Films that contain oxygen: mean nearest-neighbour distance, band gap, ionisation energy and electron affinity

Unnamed-code calculations at the r2SCAN+D4 level provide the mean nearest-neighbour distance, band gap, ionisation energy and electron affinity listed here for 7 films that contain oxygen.

```
crystal          crystal structure    film  mean nearest-neighbour distance (Å)  band gap (eV)  ionisation energy (eV)  electron affinity (eV)
Sr3SiO(001)                   Pnma   7.0 Å                                2.595            0.3                   1.991                   1.673
Ba2Sr2P2O(100)              I4/mmm   4.8 Å                                2.776            0.9                   2.285                   1.345
Th2CeO6(001)                  Immm  11.7 Å                                2.306            2.0                   4.658                   2.656
Ba2Cu2O3(100)                 C2/m  19.4 Å                                1.981            2.1                   3.462                   1.348
Al2Ga2SiO8(001)               C2/m  14.9 Å                                1.773            2.4                   6.838                   4.415
Sr3Al2O6(101)               I4/mmm   7.4 Å                                2.012            3.0                   4.751                   1.785
SiO2(101)                 P4_12_12   4.1 Å                                1.625            6.5                   8.714                   2.249
```

The table shows a tendency for a larger electron affinity to go along with a higher ionisation energy. Not every pair follows this. For Sr3SiO(001), the electron affinity is larger than for Ba2Sr2P2O(100) (1.673 eV against 1.345 eV), but the ionisation energy is lower (1.991 eV against 2.285 eV).